We calculate the formation energy, mean nearest-neighbour distance and density of 14 crystals of space group Pmn2_1. We use SevenNet-0 and run the calculations in SevenNet 0.13.0. The table below shows the results. No calculation gives the mean atomic mass. We take it from the formula.

| crystal | formation energy (eV/atom) | mean atomic mass (u) | mean nearest-neighbour distance (Å) | density (g/cm³) |
|---|---|---|---|---|
| Zn2TeSe | −0.586 | 84.33 | 2.5435 | 5.28 |
| GaInSbP | −0.175 | 84.32 | 2.5288 | 5.08 |
| LuTaO4 | −3.222 | 69.99 | 1.9465 | 5.42 |
| LaIn2BiO6 | −1.972 | 67.35 | 2.2172 | 7.78 |
| MnCoAs2 | −0.317 | 65.93 | 2.3470 | 7.95 |
| AlCuSe2 | −0.578 | 62.12 | 2.3711 | 4.61 |
| NiRuSi2 | −0.599 | 53.98 | 2.4041 | 6.87 |
| ZrNiSi2 | −0.646 | 51.52 | 2.4890 | 5.93 |
| ScMnNi2P2 | −0.900 | 46.54 | 2.3598 | 6.05 |
| Al2PBr | −0.416 | 41.21 | 2.3576 | 2.52 |
| FeNiB2 | −0.326 | 34.04 | 1.9387 | 7.04 |
| ZrTiO4 | −3.141 | 33.85 | 1.9056 | 2.87 |
| KLaSi2O6 | −2.578 | 33.02 | 1.7815 | 3.32 |
| CaSO4 | −2.222 | 22.69 | 1.6234 | 2.75 |

Crystals with a higher mean atomic mass mostly have a larger mean nearest-neighbour distance as well. An exception is LuTaO4 against ZrNiSi2. Its mean atomic mass is higher (69.99 u against 51.52 u), yet its mean nearest-neighbour distance is smaller (1.9465 Å against 2.4890 Å). LaIn2BiO6 and NiRuSi2 give one more counterexample. Here LaIn2BiO6 has the higher mean atomic mass: 67.35 u versus 53.98 u. But the mean nearest-neighbour distance of LaIn2BiO6 is 2.2172 Å, and that value is smaller than the 2.4041 Å of NiRuSi2. The mean nearest-neighbour distance ranges from 1.6234 Å for CaSO4 to 2.5435 Å for Zn2TeSe.